The table below lists the density of states near the Fermi level and maximum atomic spin moment of 7 films that contain manganese, all calculated with PBEsol in CP2K. Structural relaxation was done in a separate step with PBE, ahead of these calculations.

| crystal | crystal structure | film | DOS within 0.2 eV of the Fermi level (states/eV per atom) | max. spin moment of an atom (μB) |
|---|---|---|---|---|
| MnCrTe2(11-20) | R3m | 6.6 Å | 0.498 | 4.6 |
| MnPt3(111) | Cu3Au type | 9.1 Å | 0.966 | 4.4 |
| MnFeO2(001) | I4_1/amd | 4.5 Å | 0.493 | 4.6 |
| MnGa(110) | P4/mmm | 13.4 Å | 0.577 | 3.6 |
| Mn2ZnNi(110) | P4/mmm | 4.1 Å | 0.627 | 4.1 |
| TaMnSi4(100) | C2/m | 7.8 Å | 0.583 | 1.4 |
| Mn2WB4(010) | Immm | 7.7 Å | 0.467 | 3.2 |

Sorting by maximum atomic spin moment leaves the density of states near the Fermi level without a clear pattern.